Here you will find 13 crystals that contain antimony, each with its formation energy and Poisson's ratio. None of these values are measured. They come from PBEsol calculations run in GPAW.

| crystal | structure | formation energy (eV/atom) | Poisson's ratio |
|---|---|---|---|
| CaSbAsO6 | P312 | −1.889 | 0.280 |
| YSb | rock salt | −1.215 | 0.258 |
| Rb2Ca2SbAs | P4mm | −0.818 | 0.278 |
| Mg3Sb2 | P-3m1 | −0.381 | 0.311 |
| Al2InSbP2 | Cm | −0.308 | 0.281 |
| Ga2InSbAs2 | I-4m2 | −0.192 | 0.272 |
| GaSb | wurtzite | −0.122 | 0.257 |
| AlSb | wurtzite | −0.120 | 0.278 |
| AlGaIn2Sb4 | I-42m | −0.095 | 0.274 |
| GaIn3Sb4 | Pmm2 | −0.088 | 0.292 |
| InSb | zinc blende | −0.087 | 0.291 |
| AlSb | Pa-3 | −0.039 | 0.256 |
| ZnSnSb2 | I-42d | −0.021 | 0.284 |

Sorting by Poisson's ratio does not put the crystals in any recognisable order of formation energy. With Poisson's ratios of 0.280 and 0.281, CaSbAsO6 and Al2InSbP2 are nearly alike in this respect. Their formation energies, however, are −1.889 eV/atom and −0.308 eV/atom. Mg3Sb2 has the highest Poisson's ratio in the table, at 0.311. The lowest Poisson's ratio belongs to AlSb (Pa-3), at 0.256.